This table holds the calculated Young's modulus, mean nearest-neighbour distance and elastic constant C44 of 8 crystals that contain zinc. The calculations were done in the unnamed plane-wave code at the r2SCAN+rVV10 level.

```
crystal      structure  Young's modulus (GPa)  mean nearest-neighbour distance (Å)  C44 (GPa)
Mg3ZnO4           R-3m                    281                                2.099      97.70
ZnO        zinc blende                    108                                1.965      64.65
MgHf2ZnO6           R3                    181                                2.028      56.72
ZrZnF6           Fm-3m                     90                                2.008      17.29
ZnHgSeS           P3m1                     53                                2.410      15.75
ZnCoSe2          P-4m2                     41                                2.478      14.63
ZnGe2SnO5         P3m1                     46                                2.004       5.05
HfZnGe2O5         P3m1                     49                                2.007       3.59
```

Looking at the mean nearest-neighbour distance column, the values range from 1.965 Å for ZnO up to 2.478 Å for ZnCoSe2. In this table, the Young's modulus and the mean nearest-neighbour distance show no clear relation.